The following table gives mean nearest-neighbour distance and maximum zone-centre phonon frequency without LO shift for 10 crystals that contain nickel, as calculated by LAMMPS 22 Jul 2025 at the EAM level.

```
crystal,structure,mean nearest-neighbour distance (Å),"max. phonon at Γ, no LO shift (cm⁻¹)"
Co3Ni2Pd5,Cmmm,2.636,257
NiPdPt2,Pmmm,2.626,218
FeNiPt2,P2/m,2.597,248
TaNi6W,P-6m2,2.520,297
Fe2CoNi,I4/mmm,2.514,297
Fe2Co3Ni,P3m1,2.510,303
Fe3Ni5Pt4,Amm2,2.507,272
Ni5Pd,C2/m,2.497,300
FeNi2Pt2,Imm2,2.481,266
AlNi3,Fm-3m,2.400,353
```

The highest maximum zone-centre phonon frequency without LO shift in the table is that of AlNi3 (353 cm⁻¹), the lowest that of NiPdPt2 (218 cm⁻¹). A higher maximum zone-centre phonon frequency without LO shift mostly goes with a smaller mean nearest-neighbour distance.

Fe2Co3Ni departs from the tendency relative to FeNi2Pt2: maximum zone-centre phonon frequency without LO shift 303 cm⁻¹ against 266 cm⁻¹, mean nearest-neighbour distance 2.510 Å against 2.481 Å. Its mean nearest-neighbour distance is thus larger although its maximum zone-centre phonon frequency without LO shift is higher. The 4 crystals that contain platinum have a mean maximum zone-centre phonon frequency without LO shift of 251 cm⁻¹. For the others, the mean is 301 cm⁻¹.